# Computed surface energy and mean nearest-neighbour distance of films that contain arsenic

We computed surface energy and mean nearest-neighbour distance with MACE-MPA-0 in MACE for 14 films that contain arsenic, and the table gives the results.

\begin{tabular}{lrrrr}
\hline
crystal & crystal structure & film & surface energy (J/m²) & mean nearest-neighbour distance (Å) \\
\hline
B5Sb2AsP2(11-20) & R3m & 6.9 Å & 0.674 & 1.99 \\
Al3B2As3P2(11-20) & R3m & 5.6 Å & 0.480 & 2.12 \\
CoAs(001) & Pnma & 11.7 Å & 1.110 & 2.32 \\
Al3AsP2(010) & Imm2 & 17.6 Å & 0.867 & 2.37 \\
Ga3As2P(010) & Imm2 & 5.9 Å & 0.579 & 2.39 \\
GaAs(110) & zinc blende & 16.3 Å & 0.568 & 2.47 \\
Ga3SbAs2(11-20) & P3m1 & 6.2 Å & 0.481 & 2.49 \\
Ga3In2As5(11-20) & R3m & 6.2 Å & 0.489 & 2.50 \\
Al2GaIn2As5(010) & Cm & 8.3 Å & 0.513 & 2.50 \\
AlGaSbAs(11-20) & P3m1 & 8.3 Å & 0.426 & 2.51 \\
In3SbAsP(010) & Cm & 4.4 Å & 0.379 & 2.59 \\
GaIn2SbAs2(11-20) & P3m1 & 6.6 Å & 0.389 & 2.59 \\
AuSnAs(100) & C2 & 10.0 Å & 0.332 & 2.60 \\
InAs(110) & zinc blende & 6.6 Å & 0.491 & 2.65 \\
\hline
\end{tabular}

The mean nearest-neighbour distance and the surface energy tend to move in opposite directions: where the mean nearest-neighbour distance is larger, the surface energy is mostly lower. The tendency does not hold for GaAs(110) and Al3B2As3P2(11-20). The mean nearest-neighbour distance is 2.47 Å for GaAs(110) and 2.12 Å for Al3B2As3P2(11-20), while the surface energy is 0.568 J/m² and 0.480 J/m² respectively, so the surface energy of GaAs(110) is higher.

AlGaSbAs(11-20) and InAs(110) form one more exception. Although InAs(110) has the larger mean nearest-neighbour distance (2.65 Å, compared with 2.51 Å for AlGaSbAs(11-20)), the surface energy of InAs(110) is higher, at 0.491 J/m² against 0.426 J/m². The surface energy runs from 0.332 J/m² for AuSnAs(100) up to 1.110 J/m² for CoAs(001).